For 17 crystals of space group C2/m that contain germanium, the table gives band gap, formation energy and mean nearest-neighbour distance. The values come from r2SCAN calculations that I run in VASP. I include the mean atomic mass for comparison, but it comes straight from the formula, not from the calculations.

| crystal | band gap (eV) | formation energy (eV/atom) | mean atomic mass (u) | mean nearest-neighbour distance (Å) |
|---|---|---|---|---|
| WSiGe | 0.000 | -0.08 | 95 | 2.6097 |
| Ge4SeS3 | 0.000 | -0.14 | 58 | 2.7104 |
| Ge4Sn | 0.000 | 0.03 | 82 | 2.4896 |
| W3Si4Ge2 | 0.000 | -0.14 | 90 | 2.6009 |
| Ge6Te2Se3S | 0.000 | -0.07 | 80 | 2.7628 |
| Pt4SiGe | 0.000 | -0.60 | 147 | 2.4643 |
| Ge8Se5S3 | 0.000 | -0.13 | 67 | 2.7429 |
| Ti2SiGe | 0.000 | -0.49 | 49 | 2.6228 |
| W3MoSi6Ge2 | 0.000 | -0.22 | 80 | 2.6027 |
| GeSn | 0.000 | 0.25 | 96 | 2.7228 |
| SiGe4 | 0.618 | 0.01 | 64 | 2.4143 |
| Zr2SiGeO8 | 1.865 | -2.91 | 34 | 1.8705 |
| Mg2GeSn2O8 | 2.439 | -2.14 | 37 | 1.9404 |
| Mg2TiGeO6 | 2.671 | -2.71 | 27 | 1.9441 |
| Zn2Si2GeO8 | 2.793 | -2.23 | 30 | 1.7135 |
| Mg3SiGe2N6 | 3.475 | -0.72 | 28 | 2.0131 |
| Mg2SiGeO6 | 4.522 | -2.56 | 25 | 1.8713 |

Crystals with a larger band gap mostly have a smaller mean nearest-neighbour distance, though not without exception. Mg3SiGe2N6 and Zr2SiGeO8 go against this: Mg3SiGe2N6 has the larger band gap (3.475 eV against 1.865 eV), yet its mean nearest-neighbour distance is larger, 2.0131 Å against 1.8705 Å. The mean nearest-neighbour distance is largest for Ge6Te2Se3S, at 2.7628 Å, and smallest for Zn2Si2GeO8, at 1.7135 Å.